For 14 crystals of space group I-42m, the table gives the minimum direct gaps that GPAW yields at the r2SCAN level. Unlike the other columns, the mean atomic mass depends only on the formula.

| crystal | mean atomic mass (u) | minimum direct gap (eV) |
|---|---|---|
| CaCu2GeTe4 | 93.77 | 1.0 |
| LiGa2CuTe4 | 90.04 | 0.5 |
| CdCu2GeSe4 | 78.50 | 0.1 |
| Cu2HgCl4 | 67.07 | 0.2 |
| InCd2CuS4 | 66.43 | 0.6 |
| Na2SrPbS4 | 58.63 | 2.1 |
| Li2AgPSe4 | 58.58 | 2.0 |
| KAg2PS4 | 51.76 | 2.0 |
| Si7Pb | 50.47 | 0.6 |
| TiAl2PbO6 | 40.50 | 1.4 |
| Rb3NbO8 | 39.78 | 3.5 |
| Na2SrSiS4 | 36.24 | 3.6 |
| Na3AsS4 | 34.02 | 2.7 |
| K3NbO8 | 28.18 | 3.5 |

A larger minimum direct gap tends to go with a lower mean atomic mass in this set. One exception involves CaCu2GeTe4 and Cu2HgCl4. The minimum direct gap of CaCu2GeTe4 is larger (1.0 eV against 0.2 eV), but its mean atomic mass is higher (93.77 u against 67.07 u). The mean minimum direct gap reaches 0.5 eV among the 5 crystals that contain copper and 2.4 eV among the rest.